## Density, volume per atom and net spin moment per atom of crystals of space group I4/mmm

Below you will find 8 crystals of space group I4/mmm, each with its density, volume per atom and net spin moment per atom as calculated in SIESTA with PBEsol.

```
crystal,density (g/cm³),volume per atom (Å³),net moment per atom (μB)
Ni,9.257,10.529,0.59
Fe3Ni2,8.711,10.862,1.75
SrFePbBi,8.482,27.391,0.00
Ti3Cu4,7.069,13.349,0.05
La2NiO4,6.813,13.945,0.16
V2SeO2,5.705,12.392,0.80
Sr3V2Br2O5,5.110,16.371,0.33
K2NiF4,3.395,14.875,0.29
```

The net spin moment per atom ranges from 0.00 μB for SrFePbBi up to 1.75 μB for Fe3Ni2. The net spin moment per atom and the volume per atom mostly move in opposite directions here, with a larger net spin moment per atom usually meaning a smaller volume per atom. An example that does not fit is Sr3V2Br2O5, whose net spin moment per atom of 0.33 μB is larger than the 0.05 μB of Ti3Cu4, while its volume per atom, at 16.371 Å³, is larger than the 13.349 Å³ of Ti3Cu4.